For 11 crystals that contain hafnium, the density and mean nearest-neighbour distance given here were computed at the PET-MAD-S 1.6 level using UPET. Of the quantities listed, the mean atomic mass is the one determined by the formula and not by the calculations. Whether all of these crystals can actually be made is not shown by such calculations, and some are known only on paper.

\begin{tabular}{lrrr}
\hline
crystal & mean atomic mass (u) & density (g/cm³) & mean nearest-neighbour distance (Å) \\
\hline
HfSn3O8 (C222) & 55 & 6.66 & 2.0575 \\
HfNbP2 (P-3m1) & 83 & 8.09 & 2.5360 \\
Hf2Si6Ge3C5 (P3m1) & 50 & 5.76 & 2.0425 \\
BaHfMoO6 (F-43m) & 56 & 6.55 & 2.0400 \\
HfSi (Pnma) & 103 & 10.13 & 2.5568 \\
HfZnN2 (R-3m) & 68 & 10.27 & 2.2078 \\
Hf3GeO8 (Pmmm) & 61 & 8.64 & 2.0073 \\
BaSrHf2Pt4Bi4 (R3m) & 183 & 11.28 & 2.8003 \\
HfNb2CN2 (Imm2) & 67 & 9.88 & 2.2069 \\
ZrHfO4 (P4/mmm) & 56 & 8.52 & 2.1919 \\
Hf3TiSi8 (C222) & 67 & 7.20 & 2.5952 \\
\hline
\end{tabular}

In general, the mean atomic mass rises with the density, though not in every case. One departure concerns HfNb2CN2 and HfNbP2. The density is 9.88 g/cm³ for HfNb2CN2 and 8.09 g/cm³ for HfNbP2, while the mean atomic mass is 67 u and 83 u respectively, so the mean atomic mass of HfNb2CN2 is lower despite the higher density. The lower density of HfNbP2 compared with HfNb2CN2, despite its heavier atoms, follows from the volume per atom: 17.11 Å³ for HfNbP2 against 11.33 Å³ for HfNb2CN2. As density equals mean atomic mass over volume per atom, this fully explains the result. The densities range from 5.76 g/cm³ for Hf2Si6Ge3C5 to 11.28 g/cm³ for BaSrHf2Pt4Bi4.